**A table of computed lattice parameter c and mean nearest-neighbour distance for crystals of the CdI2 type**

Computed values of the lattice parameter c and mean nearest-neighbour distance are given for 17 crystals of the CdI2 type. We used PET-MAD-S 1.6+D3(BJ) within UPET.

```
crystal	c (Å)	mean nearest-neighbour distance (Å)
PtO2	4.0816	2.029
PdO2	4.1244	2.012
NiO2	4.4840	1.857
BaCl2	5.2851	3.080
SiS2	5.7584	2.299
ZrS2	5.7892	2.566
MgCl2	5.8028	2.497
CdCl2	5.8392	2.638
HfS2	5.8559	2.541
SnS2	5.9141	2.570
SiSe2	6.1059	2.459
ZrSe2	6.1143	2.689
SnSe2	6.1675	2.712
MgBr2	6.2066	2.668
HfSe2	6.2105	2.663
BaI2	6.7534	3.442
PbI2	7.0888	3.239
```

Among these crystals, the mean nearest-neighbour distance is largest for BaI2 (3.442 Å). It is smallest for NiO2 (1.857 Å). We observe a positive trend between the lattice parameter c and the mean nearest-neighbour distance. Exceptions may occur. SiSe2 and BaCl2 form an exception. SiSe2 leads in lattice parameter c, with 6.1059 Å against 5.2851 Å. Its mean nearest-neighbour distance is smaller nonetheless, with 2.459 Å against 3.080 Å. Along the series NiO2 1.857 Å, PdO2 2.012 Å, PtO2 2.029 Å, one element moves down its group. The mean nearest-neighbour distance rises at each step.